### Calculated minimum direct gaps of crystals that contain sodium

We report calculated minimum direct gaps for 9 crystals that contain sodium. Calculations used PBEsol+D3(BJ) in SIESTA 5.4.2. Structural relaxation was performed with PBEsol before the property calculations. The mean atomic mass column is obtained from composition alone, not from the calculations.

```
crystal             minimum direct gap (eV)  mean atomic mass (u)
NaGaTe2 (I-42d)                       1.494                  87.0
Na2In2GeS6 (Cc)                       2.265                  49.1
NaAlO2 (R-3m)                         4.944                  20.5
NaInTe2 (I4/mcm)                      0.677                  98.3
Na3AlGeSe (Ima2)                      0.729                  41.3
Na2HF (P4/mmm)                        4.861                  16.5
NaN3 (R-3m)                           4.433                  16.3
NaAgO2 (C2/m)                         0.951                  40.7
Na3Li3I2Cl4 (P2/m)                    3.010                  40.4
```

A larger minimum direct gap is mostly accompanied by a lower mean atomic mass. NaGaTe2 deviates from this trend: its minimum direct gap (1.494 eV) exceeds that of Na3AlGeSe (0.729 eV), yet its mean atomic mass (87.0 u) is higher than that of Na3AlGeSe (41.3 u). NaAlO2 has the largest minimum direct gap in the table (4.944 eV), and NaInTe2 has the smallest minimum direct gap (0.677 eV).